Here we give the band gap and effective hole mass of 17 crystals that contain zirconium. The values come from vdW-DF-cx calculations in SIESTA. Before these calculations, all structures had been relaxed with PBE. The mean atomic mass needs no calculation. The formula fixes it.

```
crystal,structure,band gap (eV),mean atomic mass (u),hole mass (mₑ)
ZrHf3O8,P2/m,3.578,62.9,2.00
ZrGe3O8,P2/m,0.968,36.4,1.58
Y2ZrS2N2,P-6m2,0.772,51.6,0.23
ZrHfGeO6,P3m1,1.953,48.7,0.98
ZrHfSnO6,P3m1,2.329,53.8,0.97
Lu2ZrS2N2,P-6m2,0.771,76.2,0.23
Zr3HfSe8,P-4m2,0.414,90.3,0.28
ZrHfPb2O6,Pmm2,2.615,78.0,0.61
ZrSi3O8,P2/m,1.162,25.3,1.78
ZrTi3O8,P2/m,1.902,30.2,2.18
Sr2CaZr2O7,I4mm,3.026,42.5,1.37
ZrHf3S8,P-4m2,0.636,73.6,0.37
Zr3HfS8,P-4m2,0.780,59.1,0.37
ZrHfTiO6,P3m1,1.882,46.0,0.71
Zr3Si3N8,R-3m,0.986,33.6,0.62
Zr3Ge3N8,R-3m,1.099,43.1,0.67
CaSc2ZrO6,R32,3.145,31.7,0.81
```

ZrGe3O8 and Zr3Si3N8 are close in band gap, with 0.968 eV and 0.986 eV. In effective hole mass they are far apart, at 1.58 mₑ and 0.62 mₑ. The band gap and the effective hole mass tend to rise together. A larger band gap usually comes with a larger effective hole mass.

Among the departures from this tendency is ZrHfPb2O6. Its band gap of 2.615 eV exceeds the 0.968 eV of ZrGe3O8, whereas its effective hole mass (0.61 mₑ) is smaller than the 1.58 mₑ found for ZrGe3O8. Of the crystals here, 10 contain oxygen. For them the mean effective hole mass is 1.30 mₑ, against 0.40 mₑ for the others.